Calculated density, band gap and volume per atom for crystals of space group P6_3/mmc that contain oxygen

For this exercise we calculated the density, band gap and volume per atom of 15 crystals of space group P6_3/mmc that contain oxygen with PBE, using the unnamed code, and collected the results in the table. No calculation is behind the mean atomic mass. The formula of each crystal determines it. Calculated with PBE, band gaps are usually smaller than the measured ones.

\begin{tabular}{lrrrr}
\hline
crystal & density (g/cm³) & band gap (eV) & mean atomic mass (u) & volume per atom (Å³) \\
\hline
BeCdO2 & 6.38 & 0.26 & 38 & 10.0 \\
SnO & 5.67 & 0.48 & 67 & 19.7 \\
ScHf2O2 & 10.37 & 0.00 & 87 & 13.9 \\
CdO2 & 4.94 & 0.51 & 48 & 16.2 \\
Be3Se2O & 3.18 & 1.05 & 33 & 17.5 \\
Nb3Si2O & 6.79 & 0.00 & 58 & 14.3 \\
SrO & 4.16 & 2.61 & 52 & 20.7 \\
ScTi2O2 & 4.82 & 0.00 & 35 & 11.9 \\
TaHO2 & 9.20 & 0.00 & 53 & 9.7 \\
Si3O & 3.17 & 0.00 & 25 & 13.1 \\
Nb2SiO2 & 5.39 & 0.00 & 49 & 15.1 \\
SiO2 & 1.92 & 5.37 & 20 & 17.3 \\
Rh2O & 10.34 & 0.00 & 74 & 11.9 \\
Na2CO3 & 2.30 & 3.18 & 18 & 12.8 \\
K3TaO3 & 3.33 & 1.57 & 49 & 24.6 \\
\hline
\end{tabular}

In most cases, the crystal with the higher density has the smaller band gap. The tendency does not hold for SnO and Si3O. The density of SnO is higher, 5.67 g/cm³ against 3.17 g/cm³, but its band gap, 0.48 eV, is larger than that of Si3O, 0.00 eV. BeCdO2 and ScTi2O2 likewise do not follow the pattern, because BeCdO2 combines the higher density (6.38 g/cm³ versus 4.82 g/cm³) with a band gap that is larger (0.26 eV versus 0.00 eV).